Results for crystals of space group R3m that contain iodine, band gaps

For 8 crystals of space group R3m that contain iodine, I calculated band gaps with r2SCAN+rVV10 in VASP, and the table collects them. The crystal structures had been relaxed with rev-vdW-DF2 before these calculations. Unlike the other columns, the mean atomic mass follows from the formula alone.

| crystal | band gap (eV) | mean atomic mass (u) |
|---|---|---|
| Fe2AsI | 0.000 | 78.4 |
| CrCuIN | 0.000 | 64.1 |
| YbGePI | 0.963 | 100.9 |
| SrPbPI | 1.795 | 113.2 |
| LuTlPI | 1.886 | 134.3 |
| GeSnI2Br2 | 1.976 | 100.8 |
| SrSnI2Br2 | 2.276 | 103.3 |
| SnPbI2Br2 | 2.391 | 123.3 |

There is a tendency for band gap and mean atomic mass to rise together: where the band gap is larger, the mean atomic mass is usually higher too. Not every crystal follows the trend. For GeSnI2Br2 the band gap is 1.976 eV, larger than the 1.795 eV of SrPbPI, and still its mean atomic mass (100.8 u) is lower than that of SrPbPI (113.2 u). Calculations like these do not show whether all of these crystals can actually be made, and some exist only on paper.